### Calculated minimum direct gaps of crystals of space group I-4m2

Below are calculated values of the minimum direct gaps for 6 crystals of space group I-4m2. The method is WC, and the program is ABINIT 10.8.3. All structures had first been relaxed with r2SCAN. Unlike the other columns, the mean atomic mass comes from the formula alone.

| crystal | minimum direct gap (eV) | mean atomic mass (u) |
|---|---|---|
| Pb5TeSe2S2 | 0.407 | 138.57 |
| Al2GaSb3 | 0.628 | 81.49 |
| YSc2InN4 | 0.716 | 43.71 |
| Al2GaP3 | 1.724 | 36.10 |
| Al2GaAs3 | 1.172 | 58.08 |
| Cd5TeSe2S2 | 0.333 | 91.17 |

At the top of the range in minimum direct gap stands Al2GaP3, with 1.724 eV. At the bottom stands Cd5TeSe2S2, with 0.333 eV. Most crystals with a larger minimum direct gap have a lower mean atomic mass. The rule is not strict. Pb5TeSe2S2 and Cd5TeSe2S2 go against this tendency. The minimum direct gap of Pb5TeSe2S2 is larger, 0.407 eV against 0.333 eV. Yet its mean atomic mass is higher, 138.57 u against 91.17 u. Consider Al2GaP3 1.724 eV, Al2GaAs3 1.172 eV, Al2GaSb3 0.628 eV. Only one element changes, going down its group. The minimum direct gap drops each time. The mean minimum direct gap is 1.175 eV for the 3 crystals that contain gallium. It is 0.485 eV for the remaining crystals.

Whether each crystal can be made is not settled by such calculations. Some of them exist only on paper.